## Computed band gap, electron affinity and ionisation energy of films with (11-20) faces

The table lists 14 films with (11-20) faces together with their band gap, electron affinity and ionisation energy. All values were calculated with HSE06@PBE in GPAW 26.7.0. These results rest on structures relaxed with r2SCAN, which is another method than the one used here.

| crystal | crystal structure | film | band gap (eV) | electron affinity (eV) | ionisation energy (eV) |
|---|---|---|---|---|---|
| KBrO3(11-20) | R3m | 8.9 Å | 5.7 | 1.94 | 7.608 |
| NaCNO(11-20) | R3m | 8.6 Å | 5.8 | 1.27 | 7.121 |
| MgBeHgS3(11-20) | P3m1 | 5.8 Å | 3.1 | 3.41 | 6.508 |
| AlBN2(11-20) | R3m | 5.7 Å | 3.9 | 2.26 | 6.204 |
| MgZnO2(11-20) | P-6m2 | 7.0 Å | 3.0 | 3.17 | 6.175 |
| Ca2TeSe(11-20) | R3m | 4.7 Å | 3.3 | 2.55 | 5.869 |
| AlAs(11-20) | wurtzite | 18.0 Å | 2.2 | 3.51 | 5.682 |
| GaAlAs2(11-20) | R3m | 12.2 Å | 1.6 | 3.88 | 5.489 |
| SiGe(11-20) | wurtzite | 5.9 Å, H-capped | 2.8 | 2.60 | 5.451 |
| AlInSbP(11-20) | R3m | 8.5 Å | 1.7 | 3.68 | 5.391 |
| InAlSb2(11-20) | R3m | 4.5 Å | 1.8 | 3.50 | 5.293 |
| Na2PdC2(11-20) | P-3m1 | 6.7 Å | 1.6 | 3.27 | 4.845 |
| SrGaSiH(11-20) | P3m1 | 8.4 Å | 1.1 | 3.14 | 4.208 |
| Ca2BrN(11-20) | R-3m | 5.5 Å | 1.4 | 2.11 | 3.531 |

For the ionisation energy, the two ends of the range are KBrO3(11-20) and Ca2BrN(11-20). KBrO3(11-20) sits at the top with 7.608 eV, and Ca2BrN(11-20) sits at the bottom with 3.531 eV. Most crystals with a higher ionisation energy also have a larger band gap. This is a tendency, not a strict rule.

Not every pair fits. Compare GaAlAs2(11-20) (ionisation energy 5.489 eV, band gap 1.6 eV) with InAlSb2(11-20) (ionisation energy 5.293 eV, band gap 1.8 eV). The ionisation energy is higher for GaAlAs2(11-20), and yet the band gap is smaller. Of the crystals in the table, 3 contain oxygen. These have a mean ionisation energy of 6.968 eV. The other crystals have a mean of 5.316 eV.